### Table: ionisation energy, electron affinity and band gap of single layers

We look at 18 single layers. Their ionisation energy, electron affinity and band gap were calculated with PBE0@PBE. The code was GPAW 26.7.0. The structures used here come from an earlier relaxation with PBE+D3(BJ).

| crystal | ionisation energy (eV) | electron affinity (eV) | band gap (eV) |
|---|---|---|---|
| GaSe | 6.7 | 3.127 | 3.540 |
| GaSBr | 7.3 | 4.315 | 3.008 |
| ZrHf2Se6 | 6.2 | 4.303 | 1.940 |
| Mg2SnBr6 | 7.2 | 2.829 | 4.358 |
| CdCl2 | 9.3 | 3.319 | 6.027 |
| HfNCl | 7.2 | 3.152 | 4.042 |
| NaGeI3 | 6.9 | 2.539 | 4.373 |
| Mg2H2O3 | 5.5 | 0.586 | 4.942 |
| Bi2Se3 | 6.6 | 4.549 | 2.075 |
| AlCl3 | 9.3 | 1.503 | 7.777 |
| Bi2TeSe2 | 6.6 | 4.253 | 2.310 |
| BaSnF4 | 6.7 | 0.883 | 5.867 |
| InS | 7.3 | 3.879 | 3.412 |
| PtSnS4 | 7.1 | 4.334 | 2.748 |
| ZrS2 | 7.3 | 4.523 | 2.752 |
| BiSbTeSe2 | 6.2 | 4.167 | 1.992 |
| MoSe2 | 5.8 | 3.046 | 2.803 |
| PtO2 | 8.6 | 4.635 | 3.981 |

PtO2 has the largest electron affinity, at 4.635 eV. Mg2H2O3 has the smallest, at 0.586 eV. Band gap and electron affinity tend to move in opposite directions. Where the band gap is larger, the electron affinity is usually smaller. The tendency does not hold for PtO2 and BiSbTeSe2. The band gap is 3.981 eV for PtO2 and 1.992 eV for BiSbTeSe2. The electron affinity is 4.635 eV for PtO2 and 4.167 eV for BiSbTeSe2, so larger for PtO2. Group the crystals. 4 of them contain sulfur, with a mean electron affinity of 4.263 eV. The others give a mean of 3.064 eV.